Here you find 11 films with (11-20) faces with their surface energy and band gap, each calculated with PBE in VASP.

| crystal | crystal structure | film | surface energy (J/m²) | band gap (eV) |
|---|---|---|---|---|
| Al4CoAg(11-20) | R-3m | 8.3 Å | 1.2 | 0.000 |
| AgSnSe2(11-20) | R-3m | 4.1 Å | 0.3 | 0.000 |
| AlGaAsN(11-20) | P3m1 | 7.2 Å | 0.1 | 0.501 |
| Cd2TeSe(11-20) | R3m | 4.5 Å | 0.2 | 1.906 |
| CaEu(11-20) | WC type | 7.8 Å | 0.5 | 0.000 |
| WMoC(11-20) | R3m | 4.5 Å | 3.2 | 0.000 |
| TiMoN2(11-20) | P6_3/mmc | 7.2 Å | 2.3 | 0.000 |
| Zn5TeSe2S2(11-20) | R3m | 8.1 Å | 0.2 | 1.833 |
| CoRh(11-20) | WC type | 4.0 Å | 2.3 | 0.000 |
| GeC(11-20) | R-3m | 9.8 Å | 1.3 | 0.000 |
| Al2In3As4P(11-20) | R3m | 4.2 Å | 0.4 | 1.781 |

In general, a larger band gap goes with a lower surface energy in this table. Cd2TeSe(11-20) does not fit this tendency: its band gap is larger than that of AlGaAsN(11-20) (1.906 eV against 0.501 eV), yet its surface energy is higher, 0.2 J/m² against 0.1 J/m². The mean surface energy is 0.2 J/m² for the 3 crystals that contain selenium and 1.4 J/m² for the rest.